# Computed outward shift of the neighbours and maximum shift of a host atom for point defects in crystals that contain gallium

Below are 11 point defects in crystals that contain gallium with their outward shift of the neighbours and maximum shift of a host atom. All values were calculated with PBEsol using GPAW.

| crystal | crystal structure | defect | mean outward shift of neighbours (Å) | max. shift of a host atom (Å) |
|---|---|---|---|---|
| Zr2GaBiTe2 | P-4m2 | Ga-on-Te antisite, cell of 24 atoms | 0.0 | 0.08 |
| TiAlGa | I4_1md | Ti vacancy (next to 6 Al, 4 Ga and 2 Ti), cell of 23 atoms | 0.0 | 0.09 |
| GaInAu | half-Heusler | Ga-on-In antisite, cell of 24 atoms | −0.1 | 0.10 |
| Ga3InAs4 | R3m | Ga-on-In antisite, cell of 32 atoms | −0.1 | 0.13 |
| AlGa3In2As6 | P3m1 | Ga-on-In antisite (site 1 of 2), cell of 36 atoms | −0.1 | 0.14 |
| GaSb | zinc blende | Ga-on-Sb antisite, cell of 32 atoms | −0.2 | 0.18 |
| Ga4SbAs3 | Amm2 | As vacancy (site 1 of 2), cell of 31 atoms | −0.2 | 1.05 |
| Al5GaAs6 | Pmm2 | Al vacancy (site 3 of 3), cell of 23 atoms | −0.3 | 0.36 |
| Al5Ga3Sb4As4 | P3m1 | As vacancy (site 3 of 4), cell of 47 atoms | −0.3 | 0.56 |
| GaInAs2 | R3m | Ga vacancy, cell of 27 atoms | −0.3 | 0.52 |
| Ga3SbAs2 | Cm | Ga vacancy (site 1 of 6), cell of 35 atoms | −0.3 | 0.30 |

Crystals with a larger outward shift of the neighbours tend to have a smaller maximum shift of a host atom. The As vacancy in Ga4SbAs3 doesn't follow this tendency: its outward shift of the neighbours is larger than that of the Al vacancy in Al5GaAs6 (−0.2 Å against −0.3 Å), yet its maximum shift of a host atom is larger (1.05 Å against 0.36 Å). On average, the maximum shift of a host atom is 0.44 Å for the 7 crystals that contain arsenic and 0.11 Å for the rest.